This table gives calculated values of the density of states near the Fermi level, volume per atom and density for 8 crystals of space group I4/mmm. The calculations used PBE and were carried out in VASP.

| crystal | DOS within 0.2 eV of the Fermi level (states/eV per atom) | volume per atom (Å³) | density (g/cm³) |
|---|---|---|---|
| Ti2MoN3 | 0.56 | 9.8 | 6.6 |
| Ni5Au3 | 1.49 | 13.6 | 13.5 |
| Zr2NbMo2C5 | 0.40 | 11.6 | 7.6 |
| TaAl2Pt | 0.59 | 15.9 | 11.2 |
| Fe4Pd | 0.96 | 12.7 | 8.6 |
| Li3AuI4 | 0.09 | 28.0 | 5.4 |
| V2O5 | 0.31 | 15.6 | 2.8 |
| Ga2In3 | 0.48 | 24.1 | 6.7 |

Among the crystals in the table, Ni5Au3 has the highest density, at 13.5 g/cm³, and V2O5 has the lowest density, at 2.8 g/cm³. As a rule, though with some deviations, the crystals whose density is higher are also those whose density of states near the Fermi level is higher. A counterexample is provided by Zr2NbMo2C5 and Ti2MoN3. With a density of 7.6 g/cm³, Zr2NbMo2C5 exceeds the 6.6 g/cm³ of Ti2MoN3 in this respect, yet its density of states near the Fermi level is lower: 0.40 states/eV per atom, as opposed to 0.56 states/eV per atom for Ti2MoN3.

The volumes given by PBE are typically a little too large, and the resulting densities accordingly a little too low.